Ionisation energy, band gap, surface energy and electron affinity computed for films that contain sulfur

What follows is a table of ionisation energy, band gap, surface energy and electron affinity for 10 films that contain sulfur, computed with r2SCAN in GPAW 26.7.0.

```
crystal            crystal structure    film  ionisation energy (eV)  band gap (eV)  surface energy (J/m²)  electron affinity (eV)
KYS2(11-20)                     R-3m   8.1 Å                   4.902            2.9                  0.742                   2.006
YTlS2(11-20)                    R-3m   4.0 Å                   5.692            2.9                  0.538                   2.811
CsLuS2(11-20)                   R-3m   8.1 Å                   4.412            2.9                  0.531                   1.530
Mg3HgSe2S2(11-20)               P3m1  10.4 Å                   6.110            2.2                  0.468                   3.908
Cd2SeS(11-20)                   R-3m   3.9 Å                   5.535            1.3                  0.467                   4.212
Zn2BeSeS2(11-20)                P3m1   5.6 Å                   6.237            2.7                  0.464                   3.586
CuAgS(010)                      Cmcm  13.4 Å                   4.919            0.5                  0.448                   4.396
SnS2(001)                      Fd-3m  10.4 Å                   6.210            1.2                  0.392                   4.988
ZnHgS2(11-20)                    R3m   4.0 Å                   6.122            2.2                  0.260                   3.903
CdHgTeS(11-20)                   R3m   6.7 Å                   5.540            1.6                  0.243                   3.988
```

There is a tendency for a larger band gap to go with a smaller electron affinity. It is a tendency, not a strict rule. An example that does not fit is SnS2(001), whose band gap of 1.2 eV is larger than the 0.5 eV of CuAgS(010), while its electron affinity, at 4.988 eV, is larger than the 4.396 eV of CuAgS(010).